**Shear modulus and mean nearest-neighbour distance across crystals of the CsCl type that contain vanadium**

The table lists shear modulus and mean nearest-neighbour distance for 7 crystals of the CsCl type that contain vanadium. All values were calculated with PBEsol in VASP 6.6.1.

```
crystal,shear modulus (GPa),mean nearest-neighbour distance (Å)
HfV,25.29,2.8234
VCr,59.96,2.4915
VFe,61.86,2.4593
VW,70.09,2.6413
TaV,50.98,2.7121
ZrV,28.89,2.8473
VMo,77.28,2.6306
```

VMo has the highest shear modulus in the table: 77.28 GPa. HfV has the lowest: 25.29 GPa. Sorting by shear modulus roughly reverses the order by mean nearest-neighbour distance. The crystals with a higher shear modulus mostly show a smaller mean nearest-neighbour distance. VW and VCr form an exception. VW has a higher shear modulus (70.09 GPa against 59.96 GPa). Its mean nearest-neighbour distance is larger all the same (2.6413 Å against 2.4915 Å). Another departure involves VMo and VFe. With 77.28 GPa, VMo exceeds the 61.86 GPa of VFe in shear modulus. The mean nearest-neighbour distance of VMo still does not follow. At 2.6306 Å, it is larger than the 2.4593 Å of VFe. The series VCr 59.96 GPa, VMo 77.28 GPa, VW 70.09 GPa changes one element, moving down its group. The shear modulus rises at some steps and falls at others.